Calculations with PBE in VASP supply the mean nearest-neighbour distance and density of 12 crystals of three elements, and these values make up the table below. The mean atomic mass is given for reference. It is determined by the formula rather than by the calculations.

| crystal | structure | mean atomic mass (u) | mean nearest-neighbour distance (Å) | density (g/cm³) |
|---|---|---|---|---|
| TlCuSe2 | I-42d | 106.47 | 2.518 | 6.62 |
| In7Ni4Sb | R3m | 96.69 | 2.672 | 7.89 |
| NiCu5Sn6 | R-3 | 90.72 | 2.594 | 7.93 |
| Si3Sn5C2 | Cm | 70.18 | 2.247 | 5.50 |
| Hf2Mo5N7 | C2/m | 66.77 | 2.145 | 10.23 |
| GeSn2N4 | Pm | 52.30 | 1.956 | 5.63 |
| CoNiB | Ima2 | 42.81 | 2.116 | 8.19 |
| AlCo2Si2 | P-3m1 | 40.20 | 2.290 | 5.40 |
| NiCuO2 | P4/mmm | 38.56 | 2.108 | 6.82 |
| MgZn3O4 | Pmc2_1 | 35.56 | 1.994 | 4.78 |
| LiNbO2 | P-3m1 | 32.96 | 2.052 | 4.97 |
| LiCuO2 | C2/m | 25.62 | 1.927 | 4.34 |

A general tendency may be observed here: the higher the mean atomic mass, the larger, as a rule, the mean nearest-neighbour distance. The tendency does not hold in every case. Compare GeSn2N4 and NiCuO2: the former has the higher mean atomic mass (52.30 u against 38.56 u), but its mean nearest-neighbour distance is smaller (1.956 Å against 2.108 Å). The tendency also fails for Hf2Mo5N7 compared with AlCo2Si2. The mean atomic mass of Hf2Mo5N7 is higher, 66.77 u as opposed to 40.20 u, yet Hf2Mo5N7 has the smaller mean nearest-neighbour distance, 2.145 Å as against 2.290 Å.

As a rule, PBE gives slightly too large volumes and therefore slightly too low densities.